### Computed density, electron mean free path at 300 K, mean nearest-neighbour distance and formation energy of crystals of two elements

The following density, electron mean free path at 300 K, mean nearest-neighbour distance and formation energy values were obtained from unnamed-code calculations with PBEsol. The set comprised 11 crystals of two elements.

```
crystal  structure  density (g/cm³)  electron mean free path at 300 K (nm)  mean nearest-neighbour distance (Å)  formation energy (eV/atom)
W3Mo          Cmcm            17.23                                   15.9                                2.724                      −0.007
TiW2        I4/mmm            14.74                                    6.9                                2.698                      −0.061
Mo2C         P-31m             9.23                                    2.6                                2.090                      −0.186
Ni2B        I4/mcm             8.36                                   10.9                                2.108                      −0.352
Zr3N        P6_322             6.73                                    6.0                                2.245                      −1.029
TiCu        P4/nmm             6.69                                    6.7                                2.565                      −0.152
Na2Au       I4/mcm             5.48                                   34.0                                2.949                      −0.218
Al5Rh       I4/mcm             4.03                                    6.6                                2.556                      −0.435
TiAl          Pnma             3.93                                    5.7                                2.710                      −0.390
Sc2O      I4_1/amd             3.88                                    3.2                                2.181                      −2.090
Al7Cu         Cmmm             3.39                                   13.4                                2.749                      −0.017
```

The upper end of the electron mean free path at 300 K range was 34.0 nm, for Na2Au. The lower end was 2.6 nm, for Mo2C. Crystals with a longer electron mean free path at 300 K generally had a larger mean nearest-neighbour distance as well. Against the tendency, Ni2B shows a longer electron mean free path at 300 K than TiAl (10.9 nm vs. 5.7 nm), while its mean nearest-neighbour distance is smaller (2.108 Å vs. 2.710 Å).